Point defects in crystals that contain scandium, calculated change in volume per atom and substitution energy

Calculations with PBEsol in the unnamed plane-wave code were carried out for 11 point defects in crystals that contain scandium. The table lists the resulting change in volume per atom and substitution energy.

| crystal | crystal structure | defect | change in volume (%) | substitution energy (eV) |
|---|---|---|---|---|
| Sc6In2O | Fm-3m | Si-doped, cell of 36 atoms | -1.42 | -0.16 |
| Y4ScAs5 | I4/m | Ti-doped, cell of 40 atoms | -0.86 | 1.38 |
| YSc2Ga2N5 | R-3m | Al-doped, cell of 30 atoms | -0.61 | -2.03 |
| Sc4Ir7Si6 | Im-3m | Mg-doped, cell of 34 atoms | -0.23 | 1.78 |
| Sc3Ga2InN6 | Cm | O-doped, cell of 24 atoms | 0.05 | -2.28 |
| Y2ScInN4 | P4mm | C-doped, cell of 32 atoms | 0.66 | 3.42 |
| ScN | rock salt | Ca-doped, cell of 54 atoms | 0.95 | 3.46 |
| Sc4Ge3 | I-43d | In-doped, cell of 28 atoms | 1.56 | 1.59 |
| YSc2InN4 | I4/mmm | Pb-doped, cell of 32 atoms | 2.28 | 6.28 |
| YSc3InN5 | I4mm | Ge-doped, cell of 50 atoms | 2.92 | 7.00 |
| LuSc2F9 | Cmmm | Bi-doped, cell of 24 atoms | 6.13 | 6.64 |

Ge-doped YSc3InN5 came out with the highest substitution energy, 7.00 eV. At the other end, O-doped Sc3Ga2InN6 gave -2.28 eV. A larger change in volume per atom mostly went together with a higher substitution energy. The trend did not hold for O-doped Sc3Ga2InN6 compared with Ti-doped Y4ScAs5. Although O-doped Sc3Ga2InN6 had the larger change in volume per atom (0.05 % versus -0.86 %), its substitution energy (-2.28 eV) was lower than that of Ti-doped Y4ScAs5 (1.38 eV). The tendency likewise did not hold for In-doped Sc4Ge3 and C-doped Y2ScInN4. The change in volume per atom of In-doped Sc4Ge3 was larger at 1.56 %, compared with 0.66 % for C-doped Y2ScInN4, while its substitution energy was lower, at 1.59 eV compared with 3.42 eV. The energies listed were for neutral defects, referenced to the pure elements as the source and sink of atoms.